Results for point defects in crystals that contain chlorine: maximum shift of a host atom and defect formation energy

Listed below are 12 point defects in crystals that contain chlorine together with their maximum shift of a host atom and defect formation energy, as calculated with MACE-MPA-0 using MACE.

```
crystal      crystal structure                                      defect  max. shift of a host atom (Å)  defect formation energy (eV)
NaLiBrCl                   R3m                Li vacancy, cell of 27 atoms                           0.22                           3.6
ThCl4                 I4_1/amd                Cl vacancy, cell of 29 atoms                           1.55                           2.6
Ca3AsCl3                 Pm-3m           Cl interstitial, cell of 29 atoms                           0.78                          −1.6
La5Pb3Cl              P6_3/mcm                Cl vacancy, cell of 35 atoms                           0.05                           4.0
Cs2SnI4BrCl               I4mm           Sn interstitial, cell of 37 atoms                           0.28                          −0.3
Mg3H2Cl4                I4/mmm  Mg vacancy (6-fold site), cell of 35 atoms                           0.14                           3.4
NaCl                 rock salt                Na vacancy, cell of 31 atoms                           0.15                           3.7
Cs2MoCl6                 Fm-3m           Cl interstitial, cell of 37 atoms                           2.05                           0.7
Li6BrClO2               P4/mmm                 O vacancy, cell of 29 atoms                           0.18                           6.2
YClO                    P4/nmm                Cl vacancy, cell of 23 atoms                           0.30                           3.0
Li6MgCl8                 Fm-3m  Cl vacancy (6-fold site), cell of 29 atoms                           0.21                           3.4
Ag5PS4Cl2                 Amm2           Ag interstitial, cell of 37 atoms                           0.25                           0.5
```

In general, a higher defect formation energy goes with a smaller maximum shift of a host atom, although the trend is not strict. The Cl vacancy in ThCl4 and the Sn interstitial in Cs2SnI4BrCl run against this tendency. The Cl vacancy in ThCl4 has the higher defect formation energy of the two (2.6 eV and −0.3 eV), while its maximum shift of a host atom is larger (1.55 Å and 0.28 Å). The trend also fails for the Cl interstitial in Cs2MoCl6 relative to the Cl interstitial in Ca3AsCl3. Although the defect formation energy of the Cl interstitial in Cs2MoCl6, at 0.7 eV, is higher than the −1.6 eV of the Cl interstitial in Ca3AsCl3, the maximum shift of a host atom of the Cl interstitial in Cs2MoCl6 is larger, with 2.05 Å compared with 0.78 Å. All defects are treated as neutral, with energies given for atoms exchanged with the pure elements.